## Crystals that contain aluminium: mean nearest-neighbour distance and Young's modulus

For 15 crystals that contain aluminium, the mean nearest-neighbour distance and Young's modulus were calculated in UPET 0.3.1 at the PET-OMat-S+D3(BJ) level and are listed in the table.

```
crystal               mean nearest-neighbour distance (Å)  Young's modulus (GPa)
Al3SbAs2 (C222_1)                                    2.49                  90.19
AlP (R-3m)                                           2.29                 107.17
Na4AlGaNi2F14 (C2/m)                                 1.97                  94.87
LiAlI4 (I4_1md)                                      2.56                  12.58
Al3SbAs2 (C222)                                      2.50                  89.00
Al4GaInSb2As4 (Cm)                                   2.50                  82.91
ZnAlInSe4 (I-4)                                      2.45                  56.01
AlGa3Te2Se2 (P3m1)                                   2.52                  42.54
AlGa3Ag4Te4Se4 (C2)                                  2.54                  35.87
MgZn2Al3Sb3Te3 (Cm)                                  2.65                  60.24
ScAlN2 (Pmmn)                                        2.07                 394.20
K2AlInTe4 (I-42m)                                    2.91                  31.34
AlN (rock salt)                                      2.01                 490.67
Al3GaBi2Sb2 (C2)                                     2.69                  67.51
AlGa2As3 (Cm)                                        2.46                 100.41
```

Across the table the Young's modulus ranges from 12.58 GPa for LiAlI4 to 490.67 GPa for AlN. The mean nearest-neighbour distance and the Young's modulus tend to move in opposite directions: where the mean nearest-neighbour distance is larger, the Young's modulus is usually lower. Al3SbAs2 (C222) goes against this tendency. Its mean nearest-neighbour distance is larger than that of ZnAlInSe4 (2.50 Å against 2.45 Å), yet its Young's modulus is higher (89.00 GPa against 56.01 GPa).